Below are 11 crystals of two elements. Their maximum zone-centre phonon frequency without LO shift and minimum direct gap come from PBEsol+D3 calculations run in SIESTA.

```
crystal            max. phonon at Γ, no LO shift (cm⁻¹)  minimum direct gap (eV)
BN (zinc blende)                                 1086.5                      8.9
MgO (zinc blende)                                 514.7                      3.4
GaS (P6_3/mmc)                                    371.5                      1.6
CaF2 (fluorite)                                   328.4                      7.5
CdF2 (fluorite)                                   305.5                      3.5
BaF2 (fluorite)                                   248.6                      7.0
BaBr2 (Pnma)                                      141.1                      4.4
KCl (rock salt)                                   139.3                      5.2
AgCl (rock salt)                                  137.9                      3.3
BaI2 (Pnma)                                       116.4                      3.5
CsCl (rock salt)                                  101.8                      5.1
```

The minimum direct gaps do not follow the maximum zone-centre phonon frequencies without LO shift in any clear way in these data. Taking only the 3 crystals that contain chlorine, the mean maximum zone-centre phonon frequency without LO shift comes to 126.3 cm⁻¹, against 389.1 cm⁻¹ for the remaining ones.